Below are 16 crystals that contain manganese with their formation energy and transverse speed of sound. All values were calculated with MACE-MPA-0 using MACE 0.3.16.

| crystal | structure | formation energy (eV/atom) | transverse speed of sound (km/s) |
|---|---|---|---|
| Mn2Ni9Pt | P4/mmm | -0.10 | 3.1 |
| MnNi | CsCl type | -0.07 | 3.0 |
| MnAl2Ni3 | I4/mmm | -0.49 | 2.9 |
| LuMnHg2 | P4/mmm | -0.09 | 1.5 |
| MnFe2Ni6Pd3 | Pmm2 | -0.09 | 3.1 |
| MnCoPd2 | Cm | -0.03 | 2.4 |
| MnFeNi3Pd3 | P2/m | -0.10 | 2.8 |
| MnPt3 | Cu3Au type | -0.38 | 2.3 |
| Li2MnCl4 | I4/mmm | -1.59 | 2.9 |
| MnAlFeNi | F-43m | -0.29 | 3.4 |
| MnAl2Re3 | Amm2 | -0.25 | 2.9 |
| MnAlFe2 | Heusler | -0.19 | 3.5 |
| Mn2CoNiSb2 | R3m | -0.20 | 2.8 |
| NdMn6Si5Ge | P6mm | -0.39 | 3.4 |
| Mn3B | Cmcm | -0.34 | 4.1 |
| YMn6Ge4Sn2 | P-6m2 | -0.22 | 3.0 |

The highest formation energy in the table belongs to MnCoPd2 (-0.03 eV/atom), the lowest to Li2MnCl4 (-1.59 eV/atom). No clear link between transverse speed of sound and formation energy appears here. The list may include crystals that cannot be made. Such calculations do not decide this, and some entries exist only on paper.